## Table: density and volume per atom of crystals that contain silicon

Listed below are the density and volume per atom of 14 crystals that contain silicon, as calculated with PBE in VASP.

```json
[
  {"crystal": "Hf2Si3", "structure": "P-3m1", "density (g/cm³)": 8.0, "volume per atom (Å³)": 18.3},
  {"crystal": "Ti2TaSi3", "structure": "P6/mmm", "density (g/cm³)": 6.4, "volume per atom (Å³)": 15.6},
  {"crystal": "Si3Pb", "structure": "P6_3/mmc", "density (g/cm³)": 5.7, "volume per atom (Å³)": 21.1},
  {"crystal": "SiTe4H", "structure": "P4/mmm", "density (g/cm³)": 5.0, "volume per atom (Å³)": 29.6},
  {"crystal": "RuSi4", "structure": "F-43m", "density (g/cm³)": 4.5, "volume per atom (Å³)": 15.9},
  {"crystal": "Sc2SiSe", "structure": "R-3m", "density (g/cm³)": 4.0, "volume per atom (Å³)": 20.7},
  {"crystal": "Si7N", "structure": "Im-3m", "density (g/cm³)": 3.2, "volume per atom (Å³)": 13.5},
  {"crystal": "SiC", "structure": "R-3m", "density (g/cm³)": 3.0, "volume per atom (Å³)": 11.1},
  {"crystal": "Al3Si2N3", "structure": "Pmm2", "density (g/cm³)": 3.0, "volume per atom (Å³)": 12.6},
  {"crystal": "Si2P3", "structure": "R-3m", "density (g/cm³)": 2.9, "volume per atom (Å³)": 17.1},
  {"crystal": "MgSi4N", "structure": "F-43m", "density (g/cm³)": 2.9, "volume per atom (Å³)": 14.6},
  {"crystal": "KSiH", "structure": "P4/mmm", "density (g/cm³)": 2.1, "volume per atom (Å³)": 17.8},
  {"crystal": "Si4PI", "structure": "P6/mmm", "density (g/cm³)": 1.8, "volume per atom (Å³)": 40.7},
  {"crystal": "Si6N", "structure": "Pm-3m", "density (g/cm³)": 1.6, "volume per atom (Å³)": 27.1}
]
```

If you sort the crystals by density, the volume per atom does not rise or fall in any clear pattern. The density follows from two numbers: the mean atomic mass in u and the volume per atom in Å³. Their ratio, times 1.6605, gives the density in g/cm³.